Computed density and volume per atom for a set of crystals that contain tungsten

For 14 crystals that contain tungsten, the density and volume per atom were calculated with rSCAN, using GPAW, and are listed below. Unlike the other columns, the mean atomic mass comes directly from the formula.

```
crystal   structure  mean atomic mass (u)  density (g/cm³)  volume per atom (Å³)
WS3       ReO3 type                    70              4.6                  25.3
IrWMoO9        P4mm                    51              6.4                  13.4
Ti2WMoCN       Imm2                    67              8.9                  12.5
VWGe4        Pmc2_1                    88              9.5                  15.4
TiWAs2         Imm2                    95              9.7                  16.4
WSi2         I4/mmm                    80              9.9                  13.5
TiTaAlW        P4mm                   110             11.1                  16.4
WP          WC type                   107             12.3                  14.5
Cu2W         P6/mmm                   104             13.4                  12.9
TiTaW2      Heusler                   149             15.2                  16.3
TaNbW2      Heusler                   160             15.9                  16.8
WN          WC type                    99             16.2                  10.1
WN        rock salt                    99             16.2                  10.1
TaW       CsCl type                   182             18.0                  16.8
```

The density is highest for TaW, at 18.0 g/cm³, and lowest for WS3, at 4.6 g/cm³. The mean atomic mass and the density tend to rise together: where the mean atomic mass is higher, the density is mostly higher as well.

The tendency does not hold for TiTaAlW compared with WN (WC type). Although the mean atomic mass of TiTaAlW is higher, at 110 u against 99 u, its density of 11.1 g/cm³ is lower than the 16.2 g/cm³ of WN (WC type). The lower density of TiTaAlW comes from its larger volume per atom: 16.4 Å³, compared with 10.1 Å³ for WN (WC type). This outweighs the heavier atoms of TiTaAlW. Likewise, WP has a higher mean atomic mass than WN (rock salt) (107 u against 99 u) and still shows a lower density (12.3 g/cm³ against 16.2 g/cm³). Density equals mean atomic mass over volume per atom. For WP the volume per atom is 14.5 Å³, for WN (rock salt) it is 10.1 Å³. The extra room taken by the atoms of WP makes it less dense than WN (rock salt) despite their greater mass. A mean density of 15.1 g/cm³ is found for the 4 crystals that contain tantalum, compared with 10.7 g/cm³ for the rest.